This table lists the elastic constant C33 and maximum zone-centre phonon frequency without LO shift of 13 crystals of two elements. All values were calculated with PBE+D3(BJ) in the unnamed code.

| crystal | C33 (GPa) | max. phonon at Γ, no LO shift (cm⁻¹) |
|---|---|---|
| InTe (R3m) | 32.6 | 200.71 |
| InTe (P6_3/mmc) | 35.5 | 202.29 |
| SnSe2 (CdI2 type) | 31.0 | 239.76 |
| GaTe (P6_3/mmc) | 35.0 | 281.45 |
| InS (R3m) | 35.3 | 288.06 |
| GaSe (P6_3/mmc) | 37.4 | 303.15 |
| ZrS2 (CdI2 type) | 45.7 | 323.52 |
| PtS2 (CdI2 type) | 38.8 | 331.32 |
| GaS (R-3m) | 39.1 | 357.33 |
| GaS (P6_3/mmc) | 38.8 | 357.75 |
| GaS (P6_3mc) | 37.7 | 357.80 |
| SnO (P4/nmm) | 40.1 | 450.02 |
| BiF5 (I4/m) | 187.3 | 562.55 |

For BiF5 the elastic constant C33 is 187.3 GPa. No crystal in the table goes above that. For SnSe2 it is 31.0 GPa, and none goes below. There is a trend here. As the elastic constant C33 goes up, the maximum zone-centre phonon frequency without LO shift tends to go up too. Expect some exceptions.

Not every pair follows the trend. For ZrS2 the elastic constant C33 is 45.7 GPa and the maximum zone-centre phonon frequency without LO shift is 323.52 cm⁻¹. For GaS (P6_3mc) they are 37.7 GPa and 357.80 cm⁻¹. So ZrS2 has the higher elastic constant C33, but its maximum zone-centre phonon frequency without LO shift is lower. Take the series GaS (P6_3/mmc) 38.8 GPa, GaSe 37.4 GPa, GaTe 35.0 GPa. One element is swapped for the next one down its group. Each swap lowers the elastic constant C33.